We calculated the distance to the site's neighbours and change in volume per atom for 6 point defects in crystals that contain selenium, using LDA in SIESTA, and collected the results in the table that follows.

| crystal | crystal structure | defect | mean distance to neighbours (Å) | change in volume (%) |
|---|---|---|---|---|
| Hg8Te7Se | Pmm2 | 6.25% Al | 2.672 | -0.27 |
| Sb2Te2Se | Cm | 25% Si | 2.772 | -5.09 |
| Cd3Te2Se | P3m1 | Bi-doped, cell of 36 atoms | 2.796 | 0.31 |
| InSe | P6_3/mmc | 6.25% Pb | 2.838 | 1.65 |
| W3MoTe4Se4 | Pmm2 | Bi-doped, cell of 24 atoms | 2.865 | 0.42 |
| Sc2GeSb2Se7 | P-3m1 | 4.76% I | 3.168 | 0.88 |

If you run down the column, Sc2GeSb2Se7 with 4.76% I has the largest distance to the site's neighbours at 3.168 Å, and Hg8Te7Se with 6.25% Al has the smallest at 2.672 Å. Looking across the table, a larger change in volume per atom tends to come with a larger distance to the site's neighbours. The tendency does not hold for every pair. Hg8Te7Se with 6.25% Al has the larger change in volume per atom (-0.27 % against -5.09 % for Sb2Te2Se with 25% Si), yet its distance to the site's neighbours of 2.672 Å is smaller than that of Sb2Te2Se with 25% Si, at 2.772 Å.